**Films that contain selenium: calculated density of states near the Fermi level and mean nearest-neighbour distance**

I ran PBE calculations in CP2K for 8 films that contain selenium and collected their density of states near the Fermi level and mean nearest-neighbour distance in the table below.

| crystal | crystal structure | film | DOS within 0.2 eV of the Fermi level (states/eV per atom) | mean nearest-neighbour distance (Å) |
|---|---|---|---|---|
| Ni3Te2Se(10-10) | – | 10 Å, Se at the surface | 0.69 | 2.556 |
| LaLu2Se3(001) | – | 9 Å, Lu at the surface | 0.43 | 2.874 |
| ScSe(001) | rock salt | 10.9 Å | 0.66 | 2.710 |
| Te6Se(10-11) | – | 15 Å, Se at the surface | 0.51 | 2.799 |
| Cu3SeO2(101) | – | 8 Å, Se at the surface | 0.56 | 2.003 |
| CuSe2(010) | Pnnm | 12.5 Å | 0.54 | 2.462 |
| PdSe2(010) | Pa-3 | 9.4 Å | 0.42 | 2.485 |
| Te5Se2(0001) | – | 14 Å, Se at the surface | 0.35 | 2.695 |

Knowing the density of states near the Fermi level of a crystal in this set tells me little about its mean nearest-neighbour distance. The mean nearest-neighbour distance ranges from 2.003 Å for Cu3SeO2(101) to 2.874 Å for LaLu2Se3(001).